## Volume per atom and shear modulus of crystals that contain selenium

Listed below are 13 crystals that contain selenium together with their volume per atom and shear modulus. All values were obtained from SevenNet-l3i5 calculations performed in SevenNet 0.13.0.

| crystal | volume per atom (Å³) | shear modulus (GPa) |
|---|---|---|
| Zn4TeSeS2 (Cm) | 23.409 | 20 |
| Pb4SeS3 (P2/c) | 27.849 | 24 |
| MgHg2Te2Se (I-4m2) | 34.107 | 12 |
| VSbSe4 (Imma) | 25.476 | 11 |
| AlAg2BSe4 (I-4) | 22.508 | 16 |
| Ga2CuAgTe2SeS (P1) | 25.970 | 17 |
| Zn4Te2SeS (Amm2) | 25.640 | 20 |
| ThFeSe3 (Cmcm) | 20.530 | 34 |
| Mn3BeSe4 (P-43m) | 23.904 | 15 |
| Zn2Hg2TeSe2S (P3m1) | 27.590 | 15 |
| Zn6Te4SeS (P3) | 26.964 | 19 |
| Hg4TeSe3 (Cmmm) | 25.733 | 14 |
| NbSe2F (P4/mmm) | 26.385 | 23 |

These data do not suggest a clear dependence of the shear modulus on the volume per atom. The volume per atom ranges from 20.530 Å³ for ThFeSe3 to 34.107 Å³ for MgHg2Te2Se. Of the crystals listed, 3 contain mercury. Their mean volume per atom is 29.143 Å³, against 24.863 Å³ for the remainder.